**Films that contain arsenic: band gap, electron affinity and ionisation energy**

The following table collects band gap, electron affinity and ionisation energy for 11 films that contain arsenic. These are calculated values, obtained with RPBE using GPAW 26.7.0. These calculations start from structures that had been relaxed with PBE, not with the method used for the values themselves.

| crystal | crystal structure | film | band gap (eV) | electron affinity (eV) | ionisation energy (eV) |
|---|---|---|---|---|---|
| GaInAsN(11-20) | P3m1 | 7.4 Å | 0.3 | 4.3 | 4.597 |
| Ga3AsP2(010) | Imm2 | 5.9 Å | 0.4 | 4.7 | 5.080 |
| Al5GaAs4P2(010) | Cm | 6.0 Å | 0.4 | 4.8 | 5.123 |
| Al3AsP2(100) | Pmn2_1 | 5.9 Å | 0.4 | 5.0 | 5.420 |
| Ga2AsN(11-20) | P3m1 | 5.4 Å | 0.6 | 4.4 | 4.974 |
| Cd2AsCl(11-20) | P3m1 | 9.0 Å | 0.9 | 4.1 | 5.012 |
| Ge15As2N18(0001) | – | 8 Å, As at the surface | 0.9 | 4.3 | 5.207 |
| Al2Ga2AsP3(010) | Cm | 5.9 Å | 1.2 | 4.4 | 5.565 |
| Ga2AsP(110) | Pmc2_1 | 10.3 Å | 1.4 | 3.6 | 4.939 |
| InAs(10-10) | wurtzite | 3.8 Å | 1.5 | 3.4 | 4.872 |
| RbAsF6(11-20) | R-3 | 3.9 Å | 5.4 | 3.6 | 9.026 |

The band gap and the electron affinity tend to move in opposite directions: where the band gap is larger, the electron affinity is mostly smaller. We should not read too much into this tendency. For Ga3AsP2(010) the band gap is 0.4 eV and for GaInAsN(11-20) it is 0.3 eV, so Ga3AsP2(010) has the larger band gap. Its electron affinity, however, is larger, at 4.7 eV against 4.3 eV. The band gap of RbAsF6(11-20), 5.4 eV, is the largest in the table, while that of GaInAsN(11-20), 0.3 eV, is the smallest.